Below are calculated values for 10 crystals of two elements. The table gives the density and volume per atom, computed with PBE in VASP 6.6.1. The mean atomic mass is not a result of the calculations. It follows from the formula.

```
crystal,mean atomic mass (u),density (g/cm³),volume per atom (Å³)
Al3C2 (P-4m2),21.0,3.24,10.77
Ni2Cu3 (P-3m1),61.6,8.89,11.50
Al2H (R3m),18.3,2.42,12.56
TaN (Pm-3m),97.5,12.65,12.80
LiOs2 (P6/mmm),129.1,14.94,14.35
PtIr (rock salt),193.7,18.41,17.47
SrAl5 (F-43m),37.1,2.91,21.16
ZrS2 (Imma),51.8,4.06,21.18
PbO2 (I-42d),79.7,5.54,23.91
In4Ru (P6/mmm),112.1,7.72,24.10
```

The density ranges from 2.42 g/cm³ for Al2H to 18.41 g/cm³ for PtIr. In general, a higher mean atomic mass goes with a higher density.

SrAl5 and Al3C2 go against this. SrAl5 has a higher mean atomic mass (37.1 u against 21.0 u), yet its density is lower (2.91 g/cm³ against 3.24 g/cm³). SrAl5 is less dense than Al3C2, although its atoms are heavier. They take up more room. The volume per atom is 21.16 Å³ for SrAl5 and 10.77 Å³ for Al3C2. The 3 crystals that contain aluminium have a mean density of 2.86 g/cm³. The others have a mean of 10.32 g/cm³.